The table below gives the effective hole mass, band gap, effective electron mass and density of 8 crystals that contain cadmium, calculated with PBEsol in VASP 6.6.1. Not all of the crystals considered here are necessarily obtainable in practice, as calculations of this kind cannot show that. Some are purely hypothetical.

```
crystal	hole mass (mₑ)	band gap (eV)	electron mass (mₑ)	density (g/cm³)
MgCdO2 (P3m1)	0.64	0.8	0.191	4.993
Zn5CdS6 (R3m)	0.55	1.6	0.162	4.350
Cd12TeSe2S9 (P31m)	0.25	0.4	0.087	5.105
Cd4S3O (P-43m)	0.15	0.3	0.055	5.205
MgCd3TeSe3 (P3m1)	0.30	0.6	0.079	5.134
CsYCdN2 (P222)	1.19	0.4	0.277	4.791
MgZnCd2S4 (I-4)	0.40	1.8	0.173	4.048
Zn2Cd2TeSe3 (R3m)	0.17	0.4	0.063	5.603
```

Crystals with a larger effective electron mass tend to have a larger effective hole mass as well. Compare Cd12TeSe2S9 with MgCd3TeSe3: the effective electron mass is 0.087 mₑ for Cd12TeSe2S9 and 0.079 mₑ for MgCd3TeSe3, so larger for Cd12TeSe2S9, whereas the effective hole mass of Cd12TeSe2S9, 0.25 mₑ, is smaller than that of MgCd3TeSe3, 0.30 mₑ. Of the crystals listed, CsYCdN2 has the largest effective hole mass (1.19 mₑ) and Cd4S3O the smallest effective hole mass (0.15 mₑ). For the 3 crystals that contain selenium, the effective hole mass averages 0.24 mₑ. The remaining entries average 0.59 mₑ.